Band gaps in crystals of two elements, computed values

Using GPAW with HSE06@PBE, band gaps were calculated for 12 crystals of two elements. The table gives the results. Relaxation of the structures was done separately, with rev-vdW-DF2, before the runs listed here. Mean atomic masses come from the formulas, not from the calculations.

```
crystal  structure  band gap (eV)  mean atomic mass (u)
BAs           P3m1          0.907                  42.9
HfCl4         P2/c          5.399                  64.1
LiI         I4/mmm          4.871                  66.9
CdS         P3_221          1.815                  72.2
SnS           Pnma          1.237                  75.4
CdBr2         R-3m          3.770                  90.7
PbO       wurtzite          2.454                 111.6
PbO           Pbcm          2.984                 111.6
HgS         P3_221          1.914                 116.3
TlCl          Cmcm          3.019                 119.9
InI           Cmcm          1.660                 120.9
PbI2          Cmce          2.858                 153.7
```

At 5.399 eV, the band gap of HfCl4 is the largest in the set, while BAs sits at the bottom with 0.907 eV. Within this set, the band gap cannot be read off from the mean atomic mass. Mean band gap: 1.655 eV for the 3 crystals that contain sulfur, 3.102 eV for all others.